**Calculated minimum optical phonon frequency, Poisson's ratio and density of crystals that contain oxygen**

For 7 crystals that contain oxygen we calculated the minimum optical phonon frequency, Poisson's ratio and density with MACE-MPA-0 in MACE 0.3.16, and the results are in the table below.

```
crystal     structure  min. optical phonon at Γ (cm⁻¹)  Poisson's ratio  density (g/cm³)
HfNbPb2O6       Fm-3m                           -117.5            0.352            9.194
CuBiO2           Pnma                             16.0            0.395            8.410
BaSr2Ru3O9     P4/mmm                             63.9            0.343            6.532
YGa2InO6        P-3m1                             90.4            0.312            5.887
Sc2NbO5        Cmc2_1                             96.5            0.344            4.062
ScAsO4           Cmmm                            126.9            0.268            4.618
RuO2           rutile                            136.2            0.358            6.713
```

There is a rough trend that the density is higher where the Poisson's ratio is higher. The trend breaks for Sc2NbO5 and YGa2InO6. Sc2NbO5 has a Poisson's ratio of 0.344 and YGa2InO6 one of 0.312, yet the density is 4.062 g/cm³ for Sc2NbO5 and 5.887 g/cm³ for YGa2InO6, so lower for Sc2NbO5. If you see a negative frequency in the phonon table, that is an imaginary mode, and it means the structure is not stable in the form given here. Not every crystal in this list is necessarily one that can be made, since calculations of this kind don't show that, and some exist only on paper.